Calculated formation energy and mean nearest-neighbour distance of crystals of space group P3m1

The table below collects the formation energy and mean nearest-neighbour distance for 11 crystals of space group P3m1. Every value comes from an r2SCAN calculation carried out in VASP.

```
crystal,formation energy (eV/atom),mean nearest-neighbour distance (Å)
Ga5SbAs2N4,-0.231,2.0536
CrW2MoN4,-0.394,2.1227
Ga2AsP,-0.480,2.3880
Nb3Al3C4,0.001,2.1084
Ta2CN,-0.496,2.0400
Zn6SeS5,-0.951,2.3423
MgCd5Se3S3,-0.897,2.5631
ZnHg2Se3,-0.412,2.5632
Al3Bi2As,-0.144,2.6032
VSi3C4,-0.196,1.8924
Nb2MoCN2,-0.723,2.1579
```

No clear trend connects the mean nearest-neighbour distance with the formation energy here. With mean nearest-neighbour distances of 2.5631 Å and 2.5632 Å, MgCd5Se3S3 and ZnHg2Se3 are almost alike in this respect, yet their formation energies differ clearly, at -0.897 eV/atom and -0.412 eV/atom. The mean nearest-neighbour distance ranges from 1.8924 Å for VSi3C4 up to 2.6032 Å for Al3Bi2As.